Here you will find 15 films that contain copper together with their work function, mean nearest-neighbour distance and surface energy. Every value comes from a PBEsol calculation run in GPAW 26.7.0.

```
crystal,crystal structure,film,work function (eV),mean nearest-neighbour distance (Å),surface energy (J/m²)
Zr2Cu(110),I4/mmm,6.8 Å,3.91,2.72,1.91
Al3Cu(10-10),P-3m1,7.2 Å,3.96,2.55,0.77
MgCuSn(110),half-Heusler,6.5 Å,4.21,2.62,1.03
AlCu(010),P2_1/m,4.1 Å,4.31,2.43,1.55
Al4Cu(001),I4/m,7.9 Å,4.32,2.61,1.07
Al4CuPt(100),I422,6.1 Å,4.39,2.50,1.56
YCuAs2(100),P4/nmm,5.8 Å,4.41,2.59,1.37
ZnCu2(100),I4/mmm,5.3 Å,4.42,2.45,1.58
CuAuSn2(010),Imm2,5.2 Å,4.45,2.65,1.13
Al3Cu4(100),C2/m,4.2 Å,4.54,2.46,1.55
CoCu(11-20),R-3m,8.6 Å,4.58,2.39,2.34
ZnCu6(100),C2/m,15.4 Å,4.67,2.51,1.85
CoCu3(110),P4/mmm,5.2 Å,4.68,2.45,2.04
CuSe2(010),Pnnm,15.3 Å,5.03,2.40,0.27
CuO(101),P4_2/mmc,10.1 Å,5.51,1.88,0.77
```

At the upper end of the mean nearest-neighbour distance range is Zr2Cu(110), with 2.72 Å. At the lower end is CuO(101), with 1.88 Å. On the whole, mean nearest-neighbour distance and work function move in opposite directions here: a larger mean nearest-neighbour distance usually comes with a smaller work function. An example that goes the other way: the mean nearest-neighbour distance of CuAuSn2(010) (2.65 Å) is larger than that of AlCu(010) (2.43 Å), and still CuAuSn2(010) has a larger work function, 4.45 eV compared with 4.31 eV.